# Single layers and their calculated band gap and mean nearest-neighbour distance

The table below lists the band gap and mean nearest-neighbour distance of 7 single layers, calculated with PBE in GPAW 26.7.0.

| crystal | band gap (eV) | mean nearest-neighbour distance (Å) |
|---|---|---|
| ZrGeBi2Br2 | 0.00 | 2.84 |
| Hf2Sn2Te3Se4S | 0.00 | 2.71 |
| In2Sb2Te3Se3 | 0.36 | 2.83 |
| ScSnSbTe4 | 0.61 | 3.01 |
| Zr4SeS7 | 1.01 | 2.58 |
| Cr2IBr3Cl2 | 1.46 | 2.47 |
| ZnPbO2 | 1.71 | 2.11 |

As a rule, though not without exceptions, a larger band gap goes together with a smaller mean nearest-neighbour distance in this table. An exception is ScSnSbTe4: its band gap (0.61 eV) is larger than that of Hf2Sn2Te3Se4S (0.00 eV), yet its mean nearest-neighbour distance (3.01 Å) is larger than that of Hf2Sn2Te3Se4S (2.71 Å). For the 3 crystals that contain tellurium, the band gap averages 0.32 eV. The remaining crystals average 1.04 eV.